### Films that contain cadmium: surface energy, ionisation energy, minimum direct gap and mean nearest-neighbour distance

For 14 films that contain cadmium, the table gives the surface energy, ionisation energy, minimum direct gap and mean nearest-neighbour distance as calculated with PBEsol in Quantum ESPRESSO 7.5.

```json
[
  {"crystal": "ZrCdN2(10-10)", "crystal structure": "R-3m", "film": "3.8 Å", "surface energy (J/m²)": 1.4, "ionisation energy (eV)": 4.5, "minimum direct gap (eV)": 0.3, "mean nearest-neighbour distance (Å)": 2.142},
  {"crystal": "CaCd2P2(11-20)", "crystal structure": "P-3m1", "film": "6.4 Å", "surface energy (J/m²)": 0.9, "ionisation energy (eV)": 4.5, "minimum direct gap (eV)": 0.4, "mean nearest-neighbour distance (Å)": 2.636},
  {"crystal": "KCdSb(100)", "crystal structure": "P4/nmm", "film": "4.8 Å", "surface energy (J/m²)": 0.4, "ionisation energy (eV)": 2.9, "minimum direct gap (eV)": 0.5, "mean nearest-neighbour distance (Å)": 3.029},
  {"crystal": "CdHg4Te5(100)", "crystal structure": "I-4m2", "film": "9.2 Å", "surface energy (J/m²)": 0.2, "ionisation energy (eV)": 4.9, "minimum direct gap (eV)": 0.7, "mean nearest-neighbour distance (Å)": 2.771},
  {"crystal": "Cd3Hg2Se5(100)", "crystal structure": "I-4m2", "film": "8.7 Å", "surface energy (J/m²)": 0.3, "ionisation energy (eV)": 5.5, "minimum direct gap (eV)": 0.9, "mean nearest-neighbour distance (Å)": 2.593},
  {"crystal": "Zn3CdO4(010)", "crystal structure": "Cm", "film": "6.6 Å", "surface energy (J/m²)": 0.9, "ionisation energy (eV)": 6.0, "minimum direct gap (eV)": 1.1, "mean nearest-neighbour distance (Å)": 1.934},
  {"crystal": "CdSiP2(11-20)", "crystal structure": "R3m", "film": "3.9 Å", "surface energy (J/m²)": 0.3, "ionisation energy (eV)": 5.7, "minimum direct gap (eV)": 1.4, "mean nearest-neighbour distance (Å)": 2.249},
  {"crystal": "CdHg2S3(11-20)", "crystal structure": "P3m1", "film": "4.2 Å", "surface energy (J/m²)": 0.2, "ionisation energy (eV)": 5.6, "minimum direct gap (eV)": 1.4, "mean nearest-neighbour distance (Å)": 2.451},
  {"crystal": "Cd3Te2Se(010)", "crystal structure": "Imm2", "film": "6.7 Å", "surface energy (J/m²)": 0.3, "ionisation energy (eV)": 5.4, "minimum direct gap (eV)": 1.5, "mean nearest-neighbour distance (Å)": 2.681},
  {"crystal": "La2CdSnO6(001)", "crystal structure": "P2_1/c", "film": "9.0 Å", "surface energy (J/m²)": 0.9, "ionisation energy (eV)": 5.6, "minimum direct gap (eV)": 1.9, "mean nearest-neighbour distance (Å)": 2.126},
  {"crystal": "CdZnS2(110)", "crystal structure": "I-42d", "film": "7.9 Å", "surface energy (J/m²)": 0.5, "ionisation energy (eV)": 6.0, "minimum direct gap (eV)": 2.0, "mean nearest-neighbour distance (Å)": 2.325},
  {"crystal": "Cd2As2O7(110)", "crystal structure": "C2/m", "film": "5.5 Å", "surface energy (J/m²)": 0.6, "ionisation energy (eV)": 7.5, "minimum direct gap (eV)": 2.2, "mean nearest-neighbour distance (Å)": 1.807},
  {"crystal": "Zn4CdSeS4(11-20)", "crystal structure": "R3m", "film": "3.9 Å", "surface energy (J/m²)": 0.4, "ionisation energy (eV)": 6.0, "minimum direct gap (eV)": 2.5, "mean nearest-neighbour distance (Å)": 2.277},
  {"crystal": "CdSe2O5(001)", "crystal structure": "C2/c", "film": "10.4 Å", "surface energy (J/m²)": 0.2, "ionisation energy (eV)": 6.6, "minimum direct gap (eV)": 3.3, "mean nearest-neighbour distance (Å)": 1.770}
]
```

For the minimum direct gap, the extremes are CdSe2O5(001) at 3.3 eV and ZrCdN2(10-10) at 0.3 eV. A higher ionisation energy mostly goes with a larger minimum direct gap in this table. Compare Zn3CdO4(010) with La2CdSnO6(001). The ionisation energy of Zn3CdO4(010) is higher (6.0 eV against 5.6 eV), while its minimum direct gap is smaller (1.1 eV against 1.9 eV). For the 4 crystals that contain oxygen, the minimum direct gap averages 2.1 eV. The other crystals average 1.2 eV.